A table of crystals of space group P4/nmm that contain antimony with their lattice parameter a and formation energy

Here are 6 crystals of space group P4/nmm that contain antimony together with their lattice parameter a and formation energy. These values are calculated, not measured: the method is LDA, and the program is SIESTA 5.4.2.

| crystal | a (Å) | formation energy (eV/atom) |
|---|---|---|
| Sb2PIO | 3.919 | -0.651 |
| GaSb | 3.175 | 0.157 |
| Sb2PBrO | 3.905 | -0.731 |
| Sb2POF | 3.851 | -1.069 |
| Sb2PClO | 3.886 | -0.776 |
| NaMgSb | 4.562 | -0.536 |

Reading down the formation energy column, GaSb has the highest value at 0.157 eV/atom, and Sb2POF has the lowest at -1.069 eV/atom. Plotting formation energy against lattice parameter a for this table would show a scatter without a clear trend.